# Calculated volume per atom, c-axis phonon-limited resistivity at 300 K and density for crystals of space group P4/nmm

The following table collects the volume per atom, c-axis phonon-limited resistivity at 300 K and density for 12 crystals of space group P4/nmm. Every entry comes from a calculation with PBEsol in the unnamed plane-wave code.

| crystal | volume per atom (Å³) | c-axis phonon-limited resistivity at 300 K (μΩ cm) | density (g/cm³) |
|---|---|---|---|
| ZrTiSi | 17.1 | 64.81 | 5.40 |
| ScHfSb | 22.1 | 106.57 | 8.63 |
| ZrTiC2 | 11.4 | 20.25 | 5.93 |
| ZrCuGe2 | 16.1 | 35.35 | 7.74 |
| ScHfN2 | 11.2 | 12.16 | 9.29 |
| ZrAu | 19.3 | 16.99 | 12.38 |
| WMo | 15.5 | 6.46 | 14.98 |
| RhRu | 13.4 | 9.62 | 12.62 |
| ScTiN2 | 10.2 | 98.03 | 4.94 |
| CaGaN | 15.5 | 61.12 | 4.41 |
| NbWC | 12.9 | 22.36 | 12.42 |
| TaSiAs | 15.8 | 33.55 | 9.94 |

Comparing the columns, crystals with a higher density mostly have a lower c-axis phonon-limited resistivity at 300 K. A departure from this is found for ScHfSb and CaGaN. Although the density of ScHfSb is higher (8.63 g/cm³ versus 4.41 g/cm³), its c-axis phonon-limited resistivity at 300 K is higher (106.57 μΩ cm versus 61.12 μΩ cm).

Here is one more exception to the tendency. Compare NbWC (density: 12.42 g/cm³, c-axis phonon-limited resistivity at 300 K: 22.36 μΩ cm) with ScHfN2 (density: 9.29 g/cm³, c-axis phonon-limited resistivity at 300 K: 12.16 μΩ cm). Of the two, NbWC has the higher density, but its c-axis phonon-limited resistivity at 300 K is higher. The c-axis phonon-limited resistivity at 300 K ranges from 6.46 μΩ cm for WMo up to 106.57 μΩ cm for ScHfSb. Among the crystals, 3 contain scandium. Their c-axis phonon-limited resistivity at 300 K averages 72.25 μΩ cm, and that of the other crystals averages 30.06 μΩ cm.